Calculated minimum direct gaps for crystals of space group P3m1

We calculated the minimum direct gaps of 14 crystals of space group P3m1. The method was r2SCAN. The program was VASP. The results are collected in the table below. Keep in mind how the structures were prepared. They were relaxed earlier with PBE. One column is different from the others. The mean atomic mass comes from the formula, not from the calculations.

| crystal | mean atomic mass (u) | minimum direct gap (eV) |
|---|---|---|
| AgBiSe2 | 118.7 | 1.5 |
| Mg3CdO4 | 31.2 | 1.6 |
| Al2InSb3 | 89.0 | 0.9 |
| ZnCd2SeS2 | 72.2 | 1.5 |
| MgCdTe2 | 98.0 | 1.8 |
| MgZn4Cd3O8 | 46.9 | 0.3 |
| LaScGaN3 | 49.3 | 1.3 |
| ZnBeO2 | 26.6 | 2.7 |
| ZnHgPbTe3 | 142.7 | 0.8 |
| GaIn2AsP2 | 72.7 | 0.6 |
| La3LuO6 | 68.8 | 4.4 |
| MgZn3Se4 | 67.0 | 1.9 |
| Al3B3PN5 | 17.9 | 1.3 |
| Si5Ge3 | 44.8 | 0.6 |

Let us start with the minimum direct gap. La3LuO6 has the largest minimum direct gap in the table, at 4.4 eV. MgZn4Cd3O8 has the smallest, at 0.3 eV. Does the minimum direct gap depend on the mean atomic mass here? The table gives no clear sign of it.

Not every crystal here has been made. Some exist only on paper, and calculations of this kind cannot tell us which ones can be.